Listed below are the gap between filled and empty levels and substitution energy of 11 platinum-doped crystals, each of them calculated at the r2SCAN+rVV10 level with the unnamed code.

<table>
<tr><th>crystal</th><th>crystal structure</th><th>defect</th><th>gap between filled and empty levels (eV)</th><th>substitution energy (eV)</th></tr>
<tr><td>Sb2S3</td><td>Pnma</td><td>Pt-doped, cell of 40 atoms</td><td>0.000</td><td>1.07</td></tr>
<tr><td>Cu2ZnSnSe4</td><td>I-42m</td><td>Pt-doped, cell of 32 atoms</td><td>0.000</td><td>1.73</td></tr>
<tr><td>MgSe</td><td>zinc blende</td><td>Pt-doped, cell of 54 atoms</td><td>0.000</td><td>4.74</td></tr>
<tr><td>HgS</td><td>zinc blende</td><td>Pt-doped, cell of 32 atoms</td><td>0.000</td><td>1.52</td></tr>
<tr><td>SiO2</td><td>P4_2/mnm</td><td>Pt-doped, cell of 48 atoms</td><td>3.518</td><td>7.96</td></tr>
<tr><td>SnS2</td><td>CdI2 type</td><td>Pt-doped, cell of 27 atoms</td><td>1.855</td><td>0.02</td></tr>
<tr><td>MoS2</td><td>P6_3/mmc</td><td>Pt-doped, cell of 24 atoms</td><td>0.361</td><td>4.70</td></tr>
<tr><td>HgSe</td><td>P3_221</td><td>Pt-doped, cell of 24 atoms</td><td>0.495</td><td>0.92</td></tr>
<tr><td>CdSiP2</td><td>I-42d</td><td>Pt-doped, cell of 40 atoms</td><td>0.629</td><td>0.45</td></tr>
<tr><td>GeO2</td><td>P4_2/mnm</td><td>Pt-doped, cell of 24 atoms</td><td>2.201</td><td>3.86</td></tr>
<tr><td>ZnO</td><td>wurtzite</td><td>Pt-doped, cell of 36 atoms</td><td>0.644</td><td>5.37</td></tr>
</table>

In this table, the substitution energy and the gap between filled and empty levels do not appear to be related in any clear way. For the 3 crystals that contain oxygen, the gap between filled and empty levels averages 2.121 eV, whereas for the remaining crystals it averages 0.417 eV.

Here the defects carry no charge, and their energies are defined with respect to atoms exchanged with the pure elements.